The table below lists the surface energy and electron affinity of 10 films that contain nitrogen, which I calculated with PBE in the unnamed plane-wave code.

```
crystal           crystal structure    film  surface energy (J/m²)  electron affinity (eV)
AlN(10-10)                 wurtzite  10.8 Å                    2.1                   3.006
ScInN2(11-20)                  R-3m  11.5 Å                    1.9                   3.817
Ge3N4(0001)                  P6_3/m   7.8 Å                    1.9                   5.228
AlGaIn2N4(11-20)               P3m1   5.1 Å                    1.4                   4.573
WMoN2(11-20)                   P3m1   5.9 Å                    1.2                   4.059
Lu2YN3(010)                    Immm   7.2 Å                    1.1                   2.924
MgGeN2(11-20)                  P3m1   8.1 Å                    1.1                   4.167
Sc3Al2N5(010)                  Immm   4.4 Å                    1.0                   2.531
In5AsN4(100)                   Imm2   3.7 Å                    0.6                   4.021
In4As2PN(010)                    Cm  10.3 Å                    0.4                   4.509
```

Knowing the electron affinity of a crystal in this table tells us little about its surface energy. If we sort the table by surface energy, In4As2PN(010) comes at one end with 0.4 J/m² and AlN(10-10) at the other with 2.1 J/m². AlGaIn2N4(11-20) and In4As2PN(010) have nearly the same electron affinity (4.573 eV and 4.509 eV), but their surface energy differs clearly: 1.4 J/m² against 0.4 J/m².